**Crystals of space group I4/mmm: electron–phonon coupling constant and c-axis phonon-limited resistivity at 300 K**

Below you find the electron–phonon coupling constant and c-axis phonon-limited resistivity at 300 K of 11 crystals of space group I4/mmm. None of these values were measured. They were calculated with PBEsol in the unnamed plane-wave code.

| crystal | electron–phonon coupling λ | c-axis phonon-limited resistivity at 300 K (μΩ cm) |
|---|---|---|
| Al4CuW | 0.16 | 9.7 |
| AlCuPt2 | 0.17 | 3.1 |
| Al4CuMo | 0.18 | 10.3 |
| ZrNi2Si2 | 0.28 | 8.7 |
| HfNi2Si2 | 0.29 | 8.5 |
| NbNi2Si2 | 0.30 | 20.6 |
| TaNi2Si2 | 0.35 | 20.8 |
| InAu2 | 0.43 | 8.2 |
| Nb2Mo | 0.50 | 9.8 |
| Au2Sn | 0.54 | 16.6 |
| In | 0.87 | 7.7 |

Let us start with the c-axis phonon-limited resistivity at 300 K. TaNi2Si2 has the highest c-axis phonon-limited resistivity at 300 K in the table, at 20.8 μΩ cm. AlCuPt2 has the lowest, at 3.1 μΩ cm. Next, compare the c-axis phonon-limited resistivity at 300 K with the electron–phonon coupling constant. In this table, the two show no clear relation. Now split the table into two groups. 4 crystals contain silicon. Their mean c-axis phonon-limited resistivity at 300 K is 14.7 μΩ cm. The remaining crystals have a mean c-axis phonon-limited resistivity at 300 K of 9.3 μΩ cm.